# Crystals of space group Pmc2_1 that contain arsenic and their calculated volume per atom, lattice parameter b and lattice parameter c

Calculations with PET-OMat-S in UPET provide the volume per atom, lattice parameter b and lattice parameter c of the 9 crystals of space group Pmc2_1 that contain arsenic compiled below. The mean atomic mass is not a result of the calculations but follows directly from the chemical formula.

| crystal | volume per atom (Å³) | mean atomic mass (u) | b (Å) | c (Å) |
|---|---|---|---|---|
| Mn2AsP | 13.1 | 53.9 | 5.954 | 5.313 |
| AlNi2As | 13.5 | 54.8 | 5.678 | 5.293 |
| Al2SbAs | 26.7 | 62.7 | 7.312 | 6.924 |
| GaInAsP | 25.0 | 72.6 | 7.159 | 6.767 |
| AlInAs2 | 26.4 | 72.9 | 7.283 | 6.899 |
| Mo2AsP | 15.6 | 74.4 | 6.375 | 5.936 |
| Ru2AsP | 14.7 | 77.0 | 6.426 | 5.646 |
| GaInAs2 | 26.6 | 83.6 | 7.314 | 6.931 |
| GaInSbAs | 29.8 | 95.3 | 7.593 | 7.216 |

The volume per atom of GaInSbAs, 29.8 Å³, is the largest volume per atom in the set. At the other end lies Mn2AsP, with 13.1 Å³. The data show a tendency for the lattice parameter c to be larger in crystals whose volume per atom is larger. The tendency does not hold for AlNi2As relative to Mn2AsP: with 13.5 Å³ against 13.1 Å³, AlNi2As has the larger volume per atom, but its lattice parameter c of 5.293 Å is smaller than that of Mn2AsP, 5.313 Å. The 4 crystals that contain indium have a mean volume per atom of 26.9 Å³, the others one of 16.7 Å³.